Using GPAW with HSE06@PBE, I obtained gap between filled and empty levels and maximum atomic spin moment for 8 point defects in crystals that contain fluorine. These are listed in the table. For the structures, I used those obtained earlier by relaxation with PBEsol.

\begin{tabular}{lrrrr}
\hline
crystal & crystal structure & defect & gap between filled and empty levels (eV) & max. spin moment of an atom (μB) \\
\hline
LiNbF6 & R-3 & Mo-doped, cell of 32 atoms & 2.1 & 0.812 \\
MgCdF4 & Cmmm & 12.5\% O, +1.5\% biaxial strain in the (010) plane & 3.4 & 0.523 \\
LiF & wurtzite & O-doped, cell of 36 atoms & 3.8 & 0.496 \\
CsBrF4 & Immm & Se-doped, cell of 24 atoms & 2.6 & 0.343 \\
TlPF6 & R-3m & Cd-doped, −1\% biaxial strain in the (0001) plane, cell of 32 atoms & 1.6 & 0.334 \\
Cs2HfF6 & P-3m1 & F vacancy, cell of 26 atoms & 1.7 & 0.210 \\
RbKMg2F6 & P4/mmm & F vacancy (site 1 of 3), cell of 29 atoms & 1.4 & 0.040 \\
CaF2 & Pnma & F vacancy (3-fold site), cell of 23 atoms & 1.6 & 0.033 \\
\hline
\end{tabular}

The maximum atomic spin moment and the gap between filled and empty levels tend to rise together: a larger maximum atomic spin moment usually comes with a larger gap between filled and empty levels. Mo-doped LiNbF6 and O-doped LiF are an exception. Mo-doped LiNbF6 has the larger maximum atomic spin moment (0.812 μB against 0.496 μB). Yet its gap between filled and empty levels is smaller, at 2.1 eV against 3.8 eV.